Table of minimum direct gaps for crystals of space group Amm2 that contain oxygen

Calculations with G0W0@PBE in VASP gave the minimum direct gaps of 10 crystals of space group Amm2 that contain oxygen. The table shows the results. A separate relaxation with PBEsol gave the crystal structures used here. The formula alone gives the mean atomic mass. No calculation is needed for it.

| crystal | mean atomic mass (u) | minimum direct gap (eV) |
|---|---|---|
| TiSnPb2O6 | 67.70 | 3.5 |
| BaSrTi2O6 | 41.67 | 3.5 |
| KLaTi2O6 | 36.97 | 3.6 |
| SnPbO3 | 74.78 | 3.6 |
| SrTiO3 | 36.70 | 3.8 |
| Hf3SnO8 | 65.18 | 4.5 |
| Ba2HfTiO6 | 59.70 | 4.9 |
| BaSrZr2O6 | 50.34 | 5.0 |
| La2YScO6 | 50.77 | 5.3 |
| BaSrHf2O6 | 67.79 | 5.5 |

The series BaSrTi2O6 3.5 eV, BaSrZr2O6 5.0 eV, BaSrHf2O6 5.5 eV changes one element down a group. Its minimum direct gap goes up at each step. There is no clear trend between the minimum direct gap and the mean atomic mass among these crystals. Among these crystals, 3 contain hafnium. Their mean minimum direct gap is 5.0 eV. For the rest it is 4.0 eV.